### Calculated formation energy and mean nearest-neighbour distance for crystals of space group C2

What follows is a table of formation energy and mean nearest-neighbour distance for 15 crystals of space group C2, computed with PET-OMAD-S in UPET. The mean atomic mass is fixed by the formula, so it is not something the calculations produced.

| crystal | formation energy (eV/atom) | mean atomic mass (u) | mean nearest-neighbour distance (Å) |
|---|---|---|---|
| SiGe4Sn | 0.14 | 73 | 2.4731 |
| ScTaGePb3 | 0.08 | 153 | 2.8911 |
| MgZnSi2Sb2As2 | -0.07 | 67 | 2.4756 |
| Cd2Sn2AsP3 | -0.09 | 79 | 2.5386 |
| Bi4Te3Se3 | -0.19 | 146 | 2.8446 |
| Zn4SiSn3P8 | -0.21 | 56 | 2.3503 |
| AlIn4SbAs2P2 | -0.21 | 82 | 2.5124 |
| Cd4P6ICl | -0.32 | 66 | 2.4137 |
| Ta2Zn3CdN6 | -0.43 | 63 | 1.9908 |
| SnPbSeS | -0.49 | 109 | 2.8743 |
| Ga4Cu2P2SeS3 | -0.51 | 54 | 2.3052 |
| MgScZr6Si8 | -0.87 | 53 | 2.5711 |
| TaNbP2 | -1.07 | 84 | 2.5122 |
| Sc4AlInN6 | -1.53 | 34 | 2.1658 |
| Sc6AlGaN8 | -1.71 | 30 | 2.1660 |

- There is a tendency for a larger mean nearest-neighbour distance to go with a higher mean atomic mass. It is a tendency, not a strict rule.
- Compare MgScZr6Si8 with SiGe4Sn: the mean nearest-neighbour distance is 2.5711 Å for MgScZr6Si8 and 2.4731 Å for SiGe4Sn, so MgScZr6Si8 has the larger mean nearest-neighbour distance. Even so, its mean atomic mass of 53 u is lower than the 73 u of SiGe4Sn.
- ScTaGePb3 has the largest mean nearest-neighbour distance in the table, at 2.8911 Å. The smallest mean nearest-neighbour distance belongs to Ta2Zn3CdN6, at 1.9908 Å.